We calculated the formation energy and volume per atom of 9 crystals of space group R-3m that contain molybdenum with PET-OMat-S, using UPET. The results are shown in the table below.

| crystal | formation energy (eV/atom) | volume per atom (Å³) |
|---|---|---|
| NbMo3 | −0.0597 | 16.3 |
| Nb2CrMo3 | 0.0789 | 16.5 |
| MnMo3 | 0.0996 | 14.5 |
| TiMoC2 | −0.4848 | 10.2 |
| W3Mo | −0.0066 | 16.1 |
| CoMo | 0.2574 | 13.3 |
| TaMoC2 | −0.2638 | 10.8 |
| Nb2WMo2 | −0.0661 | 16.8 |
| RuMo | 0.1305 | 14.8 |

It is natural to ask whether the volume per atom and the formation energy are linked. For the crystals in this table, there is no clear sign that they are. Among these crystals, the volume per atom is largest for Nb2WMo2, where it reaches 16.8 Å³. It is smallest for TiMoC2, at 10.2 Å³.